# The minimum direct gap, effective electron mass and mean nearest-neighbour distance of single layers

The table below listed the minimum direct gap, effective electron mass and mean nearest-neighbour distance of 7 single layers, all calculated with r2SCAN+SOC in the unnamed code.

| crystal | minimum direct gap (eV) | electron mass (mₑ) | mean nearest-neighbour distance (Å) |
|---|---|---|---|
| Sn2BiPCl2 | 0.542 | 0.14 | 2.452 |
| Sn2PNCl2 | 0.963 | 0.19 | 2.228 |
| Sn2SbPCl2 | 1.042 | 0.14 | 2.437 |
| Sn2AsPCl2 | 1.859 | 0.12 | 2.405 |
| PbF4 | 3.695 | 0.99 | 2.034 |
| GeF4 | 5.996 | 0.71 | 1.768 |
| SiF4 | 8.643 | 0.62 | 1.657 |

Crystals with a larger mean nearest-neighbour distance mostly had a smaller minimum direct gap, though the tendency was not strict. Comparing Sn2SbPCl2 with Sn2PNCl2 gave a counterexample. The mean nearest-neighbour distance of Sn2SbPCl2, 2.437 Å, was larger than that of Sn2PNCl2, 2.228 Å, whereas its minimum direct gap, 1.042 eV, was larger than the 0.963 eV found for Sn2PNCl2. The mean nearest-neighbour distance was largest for Sn2BiPCl2 and smallest for SiF4, with values of 2.452 Å and 1.657 Å.